Work function and density of states near the Fermi level of films that contain carbon

The table lists work function and density of states near the Fermi level for 6 films that contain carbon. All values were calculated at the vdW-DF-C09 level with SIESTA. Before these calculations, all structures had been relaxed with PBEsol.

```
crystal,crystal structure,film,work function (eV),DOS within 0.2 eV of the Fermi level (states/eV per atom)
Si5C3(010),Cm,4.8 Å,4.664,0.1
TaC(110),rock salt,9.4 Å,3.929,0.4
TaNb3V2C6(100),C2/m,13.8 Å,4.136,0.5
HfNb2CN2(10-10),P-3m1,5.5 Å,3.951,0.5
Hf4Al2CN(11-20),P-3m1,8.0 Å,2.911,0.6
Ti2Mo2CN(100),I-4m2,6.3 Å,3.643,0.8
```

Ti2Mo2CN(100) has the highest density of states near the Fermi level here (0.8 states/eV per atom). Si5C3(010) has the lowest (0.1 states/eV per atom). Where the density of states near the Fermi level is higher, the work function is usually smaller. Compare TaNb3V2C6(100) (density of states near the Fermi level 0.5 states/eV per atom, work function 4.136 eV) with TaC(110) (density of states near the Fermi level 0.4 states/eV per atom, work function 3.929 eV). Here the crystal with the higher density of states near the Fermi level has the larger work function. The mean density of states near the Fermi level is 0.6 states/eV per atom for the 3 crystals that contain nitrogen. It is 0.3 states/eV per atom for all other entries.